# Lattice parameter a and density in crystals of space group P-4m2 that contain nitrogen

Calculations with SevenNet-0 in SevenNet 0.13.0 give the lattice parameter a and density shown here. The set holds 13 crystals of space group P-4m2 that contain nitrogen. One column is different. The mean atomic mass comes from the formula, not from the calculations.

```
crystal   mean atomic mass (u)   a (Å)  density (g/cm³)
KMnCuN2                   37.1  3.4685             4.24
GaAlN2                    31.2  3.1597             4.64
YTaN2F2                   56.0  3.6495             7.60
CsVCuN2                   55.1  3.6048             5.37
RbInCuN2                  58.4  3.8821             4.92
RbVCuN2                   45.6  3.5842             4.69
KVCuN2                    36.3  3.5631             3.96
ScInN2                    46.9  3.5177             5.09
AlBN2                     16.5  2.8110             3.34
InBN2                     38.4  2.9480             6.18
In2AsN                    79.6  3.9238             5.91
RbGaCuN2                  49.4  3.6358             4.75
ScGaN2                    35.7  3.3531             4.48
```

Of all the crystals here, In2AsN has the largest lattice parameter a. Its value is 3.9238 Å. The smallest lattice parameter a is that of AlBN2, 2.8110 Å. In most cases, the mean atomic mass is higher when the lattice parameter a is larger. This is a tendency, not a law. One exception is KVCuN2 compared with InBN2. The lattice parameter a of KVCuN2 is larger (3.5631 Å against 2.9480 Å). Its mean atomic mass, 36.3 u, is still lower than the 38.4 u of InBN2. Split the table in two. The 3 crystals that contain rubidium average 3.7007 Å in lattice parameter a, the others 3.3999 Å. Consider the series KVCuN2 3.5631 Å, RbVCuN2 3.5842 Å, CsVCuN2 3.6048 Å. One element moves down a group, and the lattice parameter a increases each time. Not all of these crystals may be possible to make. The calculations do not settle this, and some exist only on paper.